Computed work function and mean nearest-neighbour distance of selected films with (100) faces that contain tin

Calculated values of work function and mean nearest-neighbour distance are given below for 13 films with (100) faces that contain tin. All were obtained with PBEsol in VASP.

| crystal | crystal structure | film | work function (eV) | mean nearest-neighbour distance (Å) |
|---|---|---|---|---|
| NaSn2(100) | Fmmm | 7.0 Å | 3.469 | 3.1339 |
| BaZn2Sn2(100) | – | 7 Å, Ba at the surface | 3.896 | 2.8829 |
| In6Sn(100) | C2/m | 11.2 Å | 4.007 | 3.1732 |
| PbSnS2(100) | C2/m | 14.4 Å | 4.049 | 2.7596 |
| SnPb(100) | Pmma | 11.9 Å | 4.253 | 2.8909 |
| InAu2Sn(100) | Pmn2_1 | 4.0 Å | 4.327 | 2.7794 |
| Tl2SnPbTe4(100) | – | 7 Å, Tl at the surface | 4.354 | 3.0480 |
| In2SnPbTe4(100) | – | 7 Å, In at the surface | 4.390 | 2.9352 |
| NiCuAgSn(100) | Pmn2_1 | 4.3 Å | 4.445 | 2.5315 |
| CuAu3Sn4(100) | C2/m | 5.4 Å | 4.569 | 2.6535 |
| Tl2NiSnTe4(100) | I-42m | 4.2 Å | 4.622 | 2.7520 |
| CuSnO2(100) | I4mm | 3.8 Å | 4.776 | 1.9665 |
| Si2Ge2SnC(100) | Imm2 | 5.6 Å | 4.798 | 2.0977 |

Of the crystals listed, Si2Ge2SnC(100) has the largest work function, at 4.798 eV, and NaSn2(100) the smallest, at 3.469 eV. The work function and the mean nearest-neighbour distance tend to move in opposite directions, a larger work function usually being accompanied by a smaller mean nearest-neighbour distance. The tendency does not hold for In2SnPbTe4(100) compared with PbSnS2(100). With work function values of 4.390 eV and 4.049 eV, their mean nearest-neighbour distances are 2.9352 Å and 2.7596 Å, so the mean nearest-neighbour distance of In2SnPbTe4(100) is larger.